**Calculated minimum direct gap and effective hole mass for crystals that contain sulfur**

Calculations with mBEEF in VASP 6.6.1 gave the minimum direct gap and effective hole mass of 9 crystals that contain sulfur, which are collected in the table. Structural relaxation had been carried out earlier with HSE06, not with the method of these calculations. The mean atomic mass in the table is not a result of the calculations. It follows directly from the chemical formula.

| crystal | structure | minimum direct gap (eV) | mean atomic mass (u) | hole mass (mₑ) |
|---|---|---|---|---|
| YCuS2 | R-3m | 2.814 | 54 | 0.71 |
| CuCSN | P6_3mc | 2.672 | 30 | 0.90 |
| AlCuS2 | R-3m | 2.501 | 39 | 0.78 |
| In2S3 | Cc | 2.349 | 65 | 1.20 |
| ScCuS2 | R-3m | 2.272 | 43 | 0.56 |
| Zn2Cd2SeS3 | R3m | 1.901 | 66 | 0.41 |
| GaCuS2 | R-3m | 1.757 | 49 | 0.68 |
| ZnHg2PbS4 | R3m | 0.885 | 100 | 0.39 |
| AgSbS | Pnma | 0.472 | 87 | 0.25 |

In general, the effective hole mass is larger where the minimum direct gap is larger. YCuS2 and In2S3 do not follow the tendency. The minimum direct gap is 2.814 eV for YCuS2 and 2.349 eV for In2S3, so larger for YCuS2, while the effective hole mass of YCuS2 (0.71 mₑ) is smaller than that of In2S3 (1.20 mₑ).